**Minimum direct gaps computed for crystals of three elements**

Calculations with HSE06 in VASP gave the minimum direct gaps of the 11 crystals of three elements listed here. The geometries used here came from an earlier relaxation with r2SCAN. The mean atomic mass listed for each crystal followed from its formula and was not computed.

```
crystal                    mean atomic mass (u)  minimum direct gap (eV)
Na3YF6 (P2_1/c)                            27.2                      8.9
CaSnO3 (cubic perovskite)                  41.4                      4.5
Zn3BeS4 (P-43m)                            41.7                      4.0
ZnGeP2 (I-42d)                             50.0                      2.1
HfSiC2 (R3m)                               57.6                      2.1
Ba2In2O5 (Ima2)                            64.9                      2.2
SrCa2Se3 (P-3m1)                           67.4                      3.9
Ba3PdO4 (I4/mmm)                           72.8                      3.7
CuSbSe2 (Pnma)                             85.8                      1.3
CsCu2I3 (Cmcm)                            106.8                      3.5
ZnCdTe2 (R3m)                             108.2                      1.6
```

Of the crystals listed, Na3YF6 had the largest minimum direct gap, 8.9 eV, and CuSbSe2 had the smallest minimum direct gap, 1.3 eV. The table showed a tendency for crystals of higher mean atomic mass to have a smaller minimum direct gap. The tendency did not hold for Ba3PdO4 and ZnGeP2. With a higher mean atomic mass (72.8 u against 50.0 u), Ba3PdO4 nevertheless had the larger minimum direct gap of the two (3.7 eV against 2.1 eV).